For 11 crystals of two elements we calculated the elastic constant C11 and longitudinal speed of sound with PET-OMat-S+D3(BJ), using UPET, and collected the results in the table below.

\begin{tabular}{lrrr}
\hline
crystal & structure & C11 (GPa) & longitudinal speed of sound (km/s) \\
\hline
AlN & rock salt & 422 & 11.15 \\
ScN & P6\_3/mmc & 229 & 8.47 \\
CaH2 & fluorite & 106 & 7.50 \\
Sc4C3 & R-3m & 172 & 7.28 \\
AlAs & zinc blende & 108 & 5.82 \\
InP & wurtzite & 108 & 4.71 \\
GaAs & Pa-3 & 117 & 4.51 \\
Mg3Sb2 & P-3m1 & 77 & 4.22 \\
GaSb & zinc blende & 77 & 4.03 \\
BeTe2 & Pa-3 & 88 & 3.98 \\
BaTe & rock salt & 77 & 3.22 \\
\hline
\end{tabular}

- Across the table, a higher longitudinal speed of sound tends to go with a higher elastic constant C11.
- CaH2 and GaAs are an example where the tendency fails: the longitudinal speed of sound of CaH2 is higher (7.50 km/s against 4.51 km/s), and still its elastic constant C11, 106 GPa, is lower than the 117 GPa found for GaAs.
- AlN has the highest longitudinal speed of sound in the table, at 11.15 km/s. The lowest longitudinal speed of sound belongs to BaTe, at 3.22 km/s.